The table lists the volume per atom and density of 8 crystals of two elements, calculated with PBEsol+D3(BJ) in VASP. Mean atomic masses come directly from the formulas, not from the calculations.

```json
[
  {"crystal": "TaSe2", "structure": "CdI2 type", "volume per atom (Å³)": 19.68, "density (g/cm³)": 9.53, "mean atomic mass (u)": 112.96},
  {"crystal": "MgH2", "structure": "fluorite", "volume per atom (Å³)": 8.46, "density (g/cm³)": 1.72, "mean atomic mass (u)": 8.77},
  {"crystal": "BaZn", "structure": "CsCl type", "volume per atom (Å³)": 30.30, "density (g/cm³)": 5.55, "mean atomic mass (u)": 101.36},
  {"crystal": "MoSi2", "structure": "P6_222", "volume per atom (Å³)": 12.86, "density (g/cm³)": 6.55, "mean atomic mass (u)": 50.71},
  {"crystal": "In2Au", "structure": "antifluorite", "volume per atom (Å³)": 22.41, "density (g/cm³)": 10.54, "mean atomic mass (u)": 142.20},
  {"crystal": "TaS2", "structure": "P6_3/mmc", "volume per atom (Å³)": 17.25, "density (g/cm³)": 7.86, "mean atomic mass (u)": 81.69},
  {"crystal": "Sc2C", "structure": "antifluorite", "volume per atom (Å³)": 14.04, "density (g/cm³)": 4.02, "mean atomic mass (u)": 33.97},
  {"crystal": "Al2Cu", "structure": "P4/mmm", "volume per atom (Å³)": 15.33, "density (g/cm³)": 4.24, "mean atomic mass (u)": 39.17}
]
```

The mean atomic mass and the density tend to rise together: where the mean atomic mass is higher, the density is usually higher. BaZn and MoSi2 break the pattern. BaZn has the higher mean atomic mass, 101.36 u to 50.71 u, but its density is lower, 5.55 g/cm³ to 6.55 g/cm³. The lower density of BaZn comes from the space its atoms occupy. Its volume per atom is 30.30 Å³, compared with 12.86 Å³ for MoSi2, and this outweighs its heavier atoms. In2Au has the highest density, at 10.54 g/cm³. MgH2 has the lowest, at 1.72 g/cm³.